## Crystals of space group Pm: calculated band gap, density and lattice parameter a

We report the band gap, density and lattice parameter a of 7 crystals of space group Pm, calculated at the PW91 level with GPAW. We list the mean atomic mass for reference. It follows from the formula.

| crystal | band gap (eV) | density (g/cm³) | mean atomic mass (u) | a (Å) |
|---|---|---|---|---|
| KScHfSnO6 | 2.62 | 5.6 | 47.7 | 5.1223 |
| MgZn2CdO4 | 0.77 | 5.2 | 41.4 | 5.4030 |
| Al4Sb2AsP | 0.75 | 3.7 | 57.2 | 5.8804 |
| Ga5InAs3P3 | 0.47 | 4.6 | 65.1 | 7.0005 |
| Ga4Sb2AsP | 0.00 | 5.0 | 78.5 | 6.8812 |
| Ga5InSb3P3 | 0.00 | 4.9 | 76.8 | 7.2793 |
| Ga6Sb3AsP2 | 0.00 | 4.9 | 76.7 | 7.2384 |

The band gap and the lattice parameter a broadly move in opposite directions: where the band gap is larger, the lattice parameter a is mostly smaller. An exception appears for Ga5InAs3P3 and Ga4Sb2AsP, where Ga5InAs3P3 has the larger band gap (0.47 eV against 0.00 eV) but a larger lattice parameter a (7.0005 Å against 6.8812 Å). The 4 crystals that contain gallium have a mean lattice parameter a of 7.0998 Å, compared with 5.4686 Å for the rest.

As is usual for PW91, volumes are slightly larger than measured and densities slightly lower.